### Table of maximum atomic spin moments for crystals of four elements

The table lists the maximum atomic spin moments of 18 crystals of four elements, calculated with r2SCAN in VASP. Relaxation of the structures was done earlier with PBE+U, not with the method used here. The mean atomic mass follows from the formula alone and was not calculated.

\begin{tabular}{lrrr}
\hline
crystal & structure & max. spin moment of an atom (μB) & mean atomic mass (u) \\
\hline
RbV2BiO7 & Pmc2\_1 & 0.00 & 46.21 \\
Ba3MgVO6 & C2/c & 0.96 & 53.02 \\
BaCa2V6O15 & P1 & 1.00 & 31.80 \\
Ni2AgSbO4 & P4/nmm & 1.33 & 51.38 \\
Sr3MnCr2O9 & P6\_3/mmc & 2.64 & 37.72 \\
Na2CrCoO4 & C2/c & 2.84 & 27.61 \\
Cs2MnGe3O9 & P6\_3/m & 2.90 & 45.51 \\
KMnOF3 & Pbam & 3.24 & 27.84 \\
V2Mn2InO10 & C2/m & 3.31 & 32.44 \\
Ba4Sc2Fe2O9 & Fmmm & 3.44 & 52.64 \\
CdFe2GeO5 & P2\_1/m & 3.68 & 41.86 \\
SrCr3Fe4O12 & Im-3 & 3.96 & 32.95 \\
Li3ZnFe4O8 & P-1 & 4.06 & 27.35 \\
Mn2Rh2Bi2O9 & Pbam & 4.08 & 58.51 \\
VFeO2F4 & P3\_1 & 4.15 & 26.85 \\
V3Mn4PbO12 & R-3 & 4.33 & 38.59 \\
LiMn6Ag2F18 & P321 & 4.52 & 33.12 \\
MnCrAgF6 & P321 & 4.61 & 36.53 \\
\hline
\end{tabular}

MnCrAgF6 has the largest maximum atomic spin moment in the table, 4.61 μB, and RbV2BiO7 the smallest maximum atomic spin moment, 0.00 μB. Across these crystals, mean atomic mass and maximum atomic spin moment do not follow each other in any clear way. Similar mean atomic mass does not mean similar maximum atomic spin moment: RbV2BiO7 and Cs2MnGe3O9 have 46.21 u and 45.51 u, but 0.00 μB and 2.90 μB. Crystals that contain barium (3 in the table) average 1.80 μB in maximum atomic spin moment, the rest 3.31 μB.